# Minimum direct gaps across crystals that contain antimony

Calculations with PBEsol in GPAW gave the minimum direct gaps listed here. The table holds 11 crystals that contain antimony. The atomic positions and cells were first relaxed with LDA. The mean atomic mass is not a calculated result. It follows from the formula.

| crystal | structure | mean atomic mass (u) | minimum direct gap (eV) |
|---|---|---|---|
| GaSb | zinc blende | 95.74 | 0.3 |
| AlGa3Sb4 | Amm2 | 90.40 | 0.3 |
| LiZnSb | P6_3mc | 64.69 | 0.5 |
| SrLiSb | Pnma | 72.11 | 0.5 |
| B3SbAsP | Imm2 | 43.35 | 0.5 |
| NaAg2SbS4 | I-42m | 61.09 | 0.6 |
| ScNbCo2Sb2 | R3m | 83.21 | 1.2 |
| GaSbO4 | P3_121 | 42.58 | 2.2 |
| TaSbO5 | Pm | 54.67 | 2.2 |
| BiSbO4 | Cmcm | 65.79 | 2.3 |
| Li3Zn2SbO6 | C2/m | 30.78 | 2.8 |

The mean atomic mass of LiZnSb is 64.69 u. For BiSbO4, it is 65.79 u, nearly the same. But the minimum direct gap values are 0.5 eV and 2.3 eV. There is a tendency here. A higher mean atomic mass mostly means a smaller minimum direct gap. BiSbO4 and B3SbAsP are one exception. The mean atomic mass of BiSbO4 is higher (65.79 u against 43.35 u). But its minimum direct gap is larger (2.3 eV against 0.5 eV). The same happens with ScNbCo2Sb2 and LiZnSb. Here ScNbCo2Sb2 has a higher mean atomic mass of 83.21 u, while LiZnSb has 64.69 u. Still, the minimum direct gap of ScNbCo2Sb2 is larger: 1.2 eV, compared with 0.5 eV for LiZnSb. Split the table in two. The 4 crystals that contain oxygen have a mean minimum direct gap of 2.4 eV. The rest have a mean of 0.6 eV.